Table of longitudinal speed of sound and elastic constant C44 for crystals of four elements

Using VASP 6.6.1 with PBEsol, we calculated the longitudinal speed of sound and elastic constant C44 of 11 crystals of four elements. The table summarises these values.

```
crystal,structure,longitudinal speed of sound (km/s),C44 (GPa)
Mg6WSeO12,R-3,7.200,81.88
Ca6SiGeO2,P4/mmm,6.716,53.24
Ba2AlSbO6,Fm-3m,6.607,134.14
KLaSn2O6,P4/mmm,6.572,76.67
HfTiN2O,I4mm,6.270,22.28
CdMoSiO6,P312,6.229,38.83
AlGa2InP4,P-42m,5.944,56.97
CaZnAsF,P4/nmm,4.740,29.54
K2NaInF6,Fm-3m,4.583,16.92
KMnAgS2,I-4m2,3.582,6.17
NaLi2LaBi2,P-3m1,3.431,32.15
```

Among these crystals, Ba2AlSbO6 has the highest elastic constant C44, at 134.14 GPa, and KMnAgS2 the lowest elastic constant C44, at 6.17 GPa. There is a general tendency for the longitudinal speed of sound to be higher in crystals whose elastic constant C44 is higher. Compare KLaSn2O6 with Ca6SiGeO2. Although the elastic constant C44 of KLaSn2O6 (76.67 GPa) is higher than that of Ca6SiGeO2 (53.24 GPa), the longitudinal speed of sound of KLaSn2O6 (6.572 km/s) is lower than that of Ca6SiGeO2 (6.716 km/s). Averaged over the 6 crystals that contain oxygen, the elastic constant C44 is 67.84 GPa, compared with 28.35 GPa for the remaining crystals.